The table below collects the calculated lattice parameter b, lattice parameter c and Fermi velocity of 7 crystals of space group Cmcm, obtained with LDA in GPAW. As for the mean atomic mass, it follows from the formula and involves no calculation.

| crystal | b (Å) | c (Å) | mean atomic mass (u) | mean Fermi velocity (×10⁵ m/s) |
|---|---|---|---|---|
| HfPt | 10.1591 | 4.2338 | 186.79 | 4.345 |
| HfNi | 9.6182 | 3.9766 | 118.59 | 3.357 |
| SrPd | 10.9753 | 4.3969 | 97.02 | 3.397 |
| CaSn | 11.2820 | 4.2744 | 79.39 | 4.083 |
| ZrNi | 9.7524 | 3.9687 | 74.96 | 3.223 |
| CaGe | 10.6082 | 3.9385 | 56.35 | 4.050 |
| VB | 7.9171 | 2.9258 | 30.88 | 4.085 |

Across these crystals, the lattice parameter b does not follow the Fermi velocity in any evident way. Between ZrNi and HfPt lies the full spread in Fermi velocity, from 3.223 ×10⁵ m/s to 4.345 ×10⁵ m/s. Although CaGe and VB are almost alike in Fermi velocity, at 4.050 ×10⁵ m/s and 4.085 ×10⁵ m/s, their lattice parameters b of 10.6082 Å and 7.9171 Å are clearly apart.